This table records the density of states near the Fermi level, Poisson's ratio and lattice parameter a obtained for 7 crystals with the Heusler structure. All values were calculated with PBEsol in VASP.

| crystal | DOS within 0.2 eV of the Fermi level (states/eV per atom) | Poisson's ratio | a (Å) |
|---|---|---|---|
| ZrInCu2 | 0.3 | 0.316 | 6.3462 |
| LuMnRh2 | 0.5 | 0.338 | 6.2966 |
| Mg2CdAu | 0.3 | 0.349 | 6.6655 |
| HfAlNi2 | 0.7 | 0.363 | 6.0156 |
| HfInAg2 | 0.4 | 0.390 | 6.6648 |
| TaNi2Pb | 0.5 | 0.409 | 6.1999 |
| TiTaCu2 | 1.2 | 0.419 | 6.1148 |

Of all entries, the Poisson's ratio of TiTaCu2 was highest (0.419), and that of ZrInCu2 was lowest (0.316). A higher Poisson's ratio generally went together with a higher density of states near the Fermi level. Against this tendency, the density of states near the Fermi level of HfInAg2 (0.4 states/eV per atom) was lower than that of LuMnRh2 (0.5 states/eV per atom), even though its Poisson's ratio was higher (0.390 against 0.338).